Calculated values of the elastic constant C12, mean nearest-neighbour distance and elastic constant C33 are given below for 6 crystals that contain lead. They were obtained with PBE+D3(BJ), using CP2K 2026.2. Unlike the other quantities, the mean atomic mass follows from the formula and is not a calculated result.

| crystal | structure | C12 (GPa) | mean atomic mass (u) | mean nearest-neighbour distance (Å) | C33 (GPa) |
|---|---|---|---|---|---|
| InPb2 | I4/mmm | 45 | 176 | 3.394 | 61.5 |
| RbPb2I5 | I4/mcm | 17 | 142 | 3.286 | 21.9 |
| ZnPb3S4 | R-3m | 70 | 102 | 2.820 | 99.1 |
| Ge3Pb | P3m1 | 24 | 106 | 2.556 | 94.5 |
| GePbP2 | R3m | 21 | 85 | 2.422 | 38.8 |
| SrGe2PbO6 | P4/mmm | 95 | 54 | 2.094 | 263.6 |

Crystals with a higher elastic constant C12 tend to have a higher elastic constant C33 as well. The tendency does not hold for InPb2 and Ge3Pb. Here InPb2 has the higher elastic constant C12 (45 GPa, against 24 GPa for Ge3Pb), but its elastic constant C33, 61.5 GPa, is lower than the 94.5 GPa found for Ge3Pb. The elastic constant C12 ranges from 17 GPa for RbPb2I5 to 95 GPa for SrGe2PbO6.